Calculated shear modulus, bulk modulus and maximum zone-centre phonon frequency without LO shift for a set of crystals that contain titanium

Here are the calculated shear modulus, bulk modulus and maximum zone-centre phonon frequency without LO shift for 13 crystals that contain titanium, obtained with SevenNet-0 in SevenNet.

| crystal | structure | shear modulus (GPa) | bulk modulus (GPa) | max. phonon at Γ, no LO shift (cm⁻¹) |
|---|---|---|---|---|
| Ti4CrN5 | R-3m | 83.31 | 270.27 | 567.05 |
| HfTi2MoN4 | P4mm | 84.19 | 263.99 | 556.24 |
| Hf2Ti2VN5 | R3m | 84.05 | 256.59 | 537.74 |
| Hf2TiC3 | Immm | 148.64 | 254.18 | 615.39 |
| Ti2CuMo9 | C2/m | 32.41 | 215.95 | 221.02 |
| TiNbRhMo | F-43m | 28.07 | 207.85 | 138.43 |
| CaTi2SnO6 | Fm-3m | 88.19 | 173.78 | 818.10 |
| Ti3Co2Mo | Fmm2 | 26.97 | 162.50 | 255.10 |
| Ti3NbO8 | C222 | 36.84 | 157.49 | 664.12 |
| TiZn2Co | P4/mmm | 46.34 | 142.64 | 234.22 |
| Sc2TiBiO6 | R3 | 46.29 | 131.08 | 549.61 |
| TiAl2Co2Ni | P-4m2 | 37.57 | 122.78 | 492.52 |
| TiTaNbAl9 | Fmm2 | 26.15 | 119.06 | 329.84 |

On the whole, the maximum zone-centre phonon frequency without LO shift is higher where the shear modulus is higher. Hf2Ti2VN5 and Ti3NbO8 go against this. The shear modulus of Hf2Ti2VN5 is higher (84.05 GPa against 36.84 GPa), but its maximum zone-centre phonon frequency without LO shift is lower (537.74 cm⁻¹ against 664.12 cm⁻¹).